The table lists Young's modulus, formation energy, bulk modulus and minimum optical phonon frequency for 18 crystals that contain titanium, calculated with MACE-MPA-0 in MACE 0.3.16.

| crystal | structure | Young's modulus (GPa) | formation energy (eV/atom) | bulk modulus (GPa) | min. optical phonon at Γ (cm⁻¹) |
|---|---|---|---|---|---|
| TiSiSn2O8 | Cmm2 | 282.6 | -2.3373 | 199.8 | 132.38 |
| Zr2HfTiSi4 | Pm | 249.9 | -0.8583 | 155.6 | 111.72 |
| TiPtRu2Si4 | Pm | 186.5 | -0.6144 | 160.3 | 86.58 |
| Mg2TiB6 | C2/m | 360.3 | -0.4632 | 198.2 | 208.13 |
| TiNbTe2Se2 | Pm | 35.6 | -0.8040 | 19.4 | 74.56 |
| TiNbO4 | P2_1 | 182.1 | -2.8619 | 193.8 | 97.60 |
| Ti2Mo2Si5Ge3 | Amm2 | 288.1 | -0.3711 | 157.4 | 95.41 |
| TiMoN2 | P4/mmm | 218.4 | -0.9837 | 280.1 | -162.50 |
| Ti3C2N | P-3m1 | 485.1 | -1.1963 | 281.4 | 180.88 |
| TiCo4W | F-43m | 214.8 | -0.1181 | 208.6 | 48.42 |
| Ti7CoSi8 | Pm | 198.3 | -0.6738 | 147.6 | 92.46 |
| Ti2CoCu | P4/mmm | 60.1 | -0.2051 | 132.4 | 57.82 |
| YbLaTi2O6 | P4/mmm | 210.9 | -3.4018 | 183.8 | -121.25 |
| Ti5C2N3 | Immm | 486.3 | -1.4576 | 280.5 | 151.05 |
| La2ZrTiO7 | Cmc2_1 | 117.9 | -3.5258 | 115.5 | 43.55 |
| TiBiO3 | R3m | 123.6 | -2.1696 | 107.5 | 98.12 |
| Ti2SnPb3O9 | Pm | 95.4 | -2.1611 | 73.7 | 40.20 |
| Ti2AlCu | Pmmm | 127.6 | -0.2164 | 115.6 | 129.41 |

La2ZrTiO7 has the lowest formation energy in the table, at -3.5258 eV/atom. The highest formation energy, -0.1181 eV/atom, is found for TiCo4W. In this set, the formation energy shows no clear dependence on the minimum optical phonon frequency. Among the 6 crystals that contain oxygen, the formation energy averages -2.7429 eV/atom. The other crystals average -0.6635 eV/atom. The table reports imaginary phonon frequencies as negative values. Any such value shows that the structure is not stable in its present form.